Density and volume per atom of crystals that contain indium

For 9 crystals that contain indium, density and volume per atom were calculated with optB88-vdW, using SIESTA. The results are tabulated below.

```
crystal            density (g/cm³)  volume per atom (Å³)
GaInAsP (Pm)                  4.76                25.319
In2Rh (I4/mcm)                8.86                20.779
GaInSe2 (P-6m2)               5.08                28.007
Al3InAsN3 (P3m1)              4.36                14.882
In4BrCl3 (P4/mmm)             4.72                28.375
La3In4Ge (I4/mcm)             6.82                28.869
In2AsP (P3m1)                 4.90                28.429
InAlN2 (P-4m2)                5.31                13.268
AlInO3 (R32)                  5.71                11.032
```

Of all entries, La3In4Ge shows the largest volume per atom (28.869 Å³) and AlInO3 the smallest (11.032 Å³). Within these crystals, density says little about volume per atom. Mean atomic mass over volume per atom gives the density. In u and Å³ the conversion factor to g/cm³ is 1.6605. The 3 crystals that contain aluminium have a mean volume per atom of 13.061 Å³. The others average 26.630 Å³.